Let's look at 18 crystals of space group P-3m1. We use UPET 0.3.1 with PET-OMAD-S to calculate their elastic constant C44, mean nearest-neighbour distance, transverse speed of sound and elastic constant C33, and the table sums them up.

| crystal | C44 (GPa) | mean nearest-neighbour distance (Å) | transverse speed of sound (km/s) | C33 (GPa) |
|---|---|---|---|---|
| CsAu3Se2 | 10.7 | 2.653 | 0.815 | 8.0 |
| PdPtTe2 | 20.9 | 2.788 | 1.468 | 179.3 |
| CuAuSb2 | 24.5 | 2.689 | 1.543 | 148.9 |
| GePb2Se3 | 45.0 | 2.923 | 1.811 | 73.3 |
| La2S3 | 24.9 | 2.855 | 1.866 | 60.8 |
| Ga3Pt2 | 44.2 | 2.525 | 1.905 | 233.2 |
| NiCuSb2 | 42.5 | 2.567 | 2.182 | 152.9 |
| Y3Mg2Al | 22.3 | 3.168 | 2.578 | 109.2 |
| MgCu2N2 | 68.9 | 2.019 | 2.781 | 160.7 |
| Ga3Ni2 | 58.5 | 2.414 | 2.796 | 268.6 |
| HfTa5C6 | 214.1 | 2.226 | 3.375 | 447.8 |
| Ta2NbC3 | 195.8 | 2.214 | 3.459 | 430.0 |
| Al3AsP2 | 63.3 | 2.523 | 3.561 | 140.1 |
| RhRu | 134.6 | 2.617 | 3.564 | 549.9 |
| HfMoCN | 166.0 | 2.224 | 3.700 | 562.2 |
| ZrHf2C2N | 183.4 | 2.274 | 3.836 | 419.0 |
| ZrTaN2 | 177.9 | 2.231 | 3.867 | 572.4 |
| Ti2VC2N | 208.3 | 2.092 | 5.738 | 482.0 |

Ti2VC2N has the highest transverse speed of sound in the table, 5.738 km/s, and CsAu3Se2 has the lowest, 0.815 km/s. The table shows a clear tendency. Crystals whose transverse speed of sound is higher mostly have an elastic constant C44 that is higher too. Not every pair follows it. Y3Mg2Al has a transverse speed of sound of 2.578 km/s and GePb2Se3 one of 1.811 km/s, but the elastic constant C44 of Y3Mg2Al is 22.3 GPa, which is lower than the 45.0 GPa of GePb2Se3. Another pair that doesn't fit is HfMoCN and HfTa5C6. If you put their numbers side by side, the transverse speed of sound is 3.700 km/s for HfMoCN and 3.375 km/s for HfTa5C6, so HfMoCN has the higher transverse speed of sound. The elastic constant C44, though, is 166.0 GPa for HfMoCN and 214.1 GPa for HfTa5C6, which makes it lower for HfMoCN. Group the 5 crystals that contain carbon together, and their mean transverse speed of sound comes to 4.022 km/s. The rest come to 2.364 km/s.